**Crystals of space group R-3m: volume per atom and density**

The table below lists volume per atom and density for 10 crystals of space group R-3m. All values were calculated at the PBEsol level with VASP 6.6.1.

| crystal | volume per atom (Å³) | density (g/cm³) |
|---|---|---|
| ThB2C | 12.1 | 9.107 |
| Nb7Pt6 | 16.5 | 14.079 |
| YMg2B6 | 10.4 | 3.593 |
| CuAg3Ru4 | 14.3 | 11.512 |
| HfCu | 17.3 | 11.634 |
| Y3AlN4 | 12.8 | 5.671 |
| NiRu | 12.0 | 11.030 |
| CrFeCu4Ge2 | 12.7 | 8.309 |
| ZrVC2 | 10.7 | 6.478 |
| TiAl2B6 | 8.4 | 3.649 |

Of the crystals listed, Nb7Pt6 has the highest density, at 14.079 g/cm³, and YMg2B6 the lowest, at 3.593 g/cm³. A larger volume per atom mostly goes with a higher density in this set.

A counterexample is Y3AlN4 against NiRu: its volume per atom is larger (12.8 Å³ against 12.0 Å³), but its density of 5.671 g/cm³ is lower than the 11.030 g/cm³ of NiRu. The density follows from mean atomic mass over volume per atom. For mass in u and volume in Å³, a factor of 1.6605 converts the result to g/cm³.